Density, mean nearest-neighbour distance and minimum direct gap of crystals of space group P3m1

Below are 11 crystals of space group P3m1 with their density, mean nearest-neighbour distance and minimum direct gap, each calculated with PBEsol using VASP.

| crystal | density (g/cm³) | mean nearest-neighbour distance (Å) | minimum direct gap (eV) |
|---|---|---|---|
| TiSi2GeO8 | 2.15 | 1.6658 | 4.6 |
| Na2LiBr2Cl | 3.04 | 2.7884 | 4.3 |
| ZnBeSe2 | 4.91 | 2.2837 | 2.2 |
| LiAlO2 | 2.75 | 1.7734 | 2.0 |
| NaLi5Sb2 | 2.99 | 2.7576 | 1.4 |
| YSc3In4N8 | 5.45 | 2.1281 | 1.0 |
| CaZn2CdO4 | 5.07 | 2.0447 | 0.8 |
| YGa2InN4 | 5.94 | 2.0300 | 0.8 |
| AlIn3AsP3 | 4.53 | 2.4899 | 0.6 |
| Al4GaIn7N12 | 5.94 | 1.9970 | 0.5 |
| BaTiTe3 | 5.83 | 2.9299 | 0.3 |

Crystals with a larger minimum direct gap mostly have a lower density. One exception: YSc3In4N8 has a larger minimum direct gap than AlIn3AsP3 (1.0 eV against 0.6 eV), while its density is higher (5.45 g/cm³ against 4.53 g/cm³). The minimum direct gap averages 0.7 eV over the 4 crystals that contain indium and 2.2 eV over all others. The largest minimum direct gap belongs to TiSi2GeO8, the smallest to BaTiTe3.

The calculations say nothing about whether all of these crystals can be made. Some have been described only on paper.